Calculated mean nearest-neighbour distance and phonon-limited resistivity at 300 K, crystals of space group I4/mmm

Below are 11 crystals of space group I4/mmm with their mean nearest-neighbour distance and phonon-limited resistivity at 300 K. All values are calculated: r2SCAN, run in the unnamed plane-wave code.

| crystal | mean nearest-neighbour distance (Å) | resistivity from phonons at 300 K (μΩ cm) |
|---|---|---|
| Ag3Pt | 2.86 | 2.58 |
| Ag3Pd | 2.85 | 1.72 |
| AuPd3 | 2.80 | 12.12 |
| Nb2W | 2.79 | 12.03 |
| Ta2W | 2.78 | 11.48 |
| TaAs2 | 2.76 | 16.99 |
| NbW2 | 2.76 | 3.71 |
| LaAl4 | 2.75 | 23.51 |
| V2W | 2.63 | 15.87 |
| Hf4CN2 | 2.24 | 38.12 |
| ZrH2 | 2.08 | 14.59 |

Hf4CN2 has the highest phonon-limited resistivity at 300 K in the table, 38.12 μΩ cm. Ag3Pd has the lowest, 1.72 μΩ cm. The mean nearest-neighbour distance and the phonon-limited resistivity at 300 K tend to move in opposite directions here. AuPd3 and NbW2 go against this. AuPd3 has the larger mean nearest-neighbour distance (2.80 Å against 2.76 Å), yet its phonon-limited resistivity at 300 K is higher: 12.12 μΩ cm against 3.71 μΩ cm. V2W 15.87 μΩ cm, Nb2W 12.03 μΩ cm, Ta2W 11.48 μΩ cm: one element moves down the periodic table, and the phonon-limited resistivity at 300 K goes down at each step.